## Calculated volume per atom and maximum atomic spin moment for crystals of three elements

We calculated the volume per atom and maximum atomic spin moment of 18 crystals of three elements with rev-vdW-DF2 in VASP. The table gives the values.

```json
[
  {"crystal": "V2NiO6", "structure": "C2/m", "volume per atom (Å³)": 12.043, "max. spin moment of an atom (μB)": 1.49},
  {"crystal": "TaFeS4", "structure": "P-6m2", "volume per atom (Å³)": 17.712, "max. spin moment of an atom (μB)": 1.47},
  {"crystal": "CuSn3O4", "structure": "P4/mmm", "volume per atom (Å³)": 15.719, "max. spin moment of an atom (μB)": 0.22},
  {"crystal": "TiAl3O6", "structure": "R3", "volume per atom (Å³)": 9.179, "max. spin moment of an atom (μB)": 0.87},
  {"crystal": "MnGeO2", "structure": "C2/m", "volume per atom (Å³)": 12.203, "max. spin moment of an atom (μB)": 4.13},
  {"crystal": "Cr2PCl", "structure": "P4mm", "volume per atom (Å³)": 16.832, "max. spin moment of an atom (μB)": 0.50},
  {"crystal": "Ni3BrCl5", "structure": "Cm", "volume per atom (Å³)": 20.137, "max. spin moment of an atom (μB)": 1.42},
  {"crystal": "NbCrSe4", "structure": "Pmn2_1", "volume per atom (Å³)": 21.362, "max. spin moment of an atom (μB)": 2.44},
  {"crystal": "LaMnO3", "structure": "cubic perovskite", "volume per atom (Å³)": 11.554, "max. spin moment of an atom (μB)": 3.12},
  {"crystal": "CrGeTe3", "structure": "R-3", "volume per atom (Å³)": 27.839, "max. spin moment of an atom (μB)": 3.01},
  {"crystal": "CrSbS3", "structure": "P3m1", "volume per atom (Å³)": 22.528, "max. spin moment of an atom (μB)": 2.88},
  {"crystal": "ReMoTe4", "structure": "P-3m1", "volume per atom (Å³)": 25.497, "max. spin moment of an atom (μB)": 0.37},
  {"crystal": "CuGeO3", "structure": "Pmma", "volume per atom (Å³)": 12.109, "max. spin moment of an atom (μB)": 0.58},
  {"crystal": "VReSe4", "structure": "P-6m2", "volume per atom (Å³)": 19.842, "max. spin moment of an atom (μB)": 0.54},
  {"crystal": "CrPb2N2", "structure": "I4/mmm", "volume per atom (Å³)": 19.441, "max. spin moment of an atom (μB)": 2.15},
  {"crystal": "CuSe2O5", "structure": "C2/c", "volume per atom (Å³)": 13.814, "max. spin moment of an atom (μB)": 0.57},
  {"crystal": "FeClO", "structure": "Pmmn", "volume per atom (Å³)": 15.702, "max. spin moment of an atom (μB)": 3.32},
  {"crystal": "CuSnO3", "structure": "Pmma", "volume per atom (Å³)": 11.855, "max. spin moment of an atom (μB)": 0.58}
]
```

Of the crystals in the table, MnGeO2 had the largest maximum atomic spin moment, at 4.13 μB, and CuSn3O4 the smallest maximum atomic spin moment, at 0.22 μB. Comparing the maximum atomic spin moment with the volume per atom gave no clear pattern for the crystals in the table. Among the crystals in the table, 4 contain copper. Their mean maximum atomic spin moment came to 0.49 μB, while the remaining crystals averaged 1.98 μB.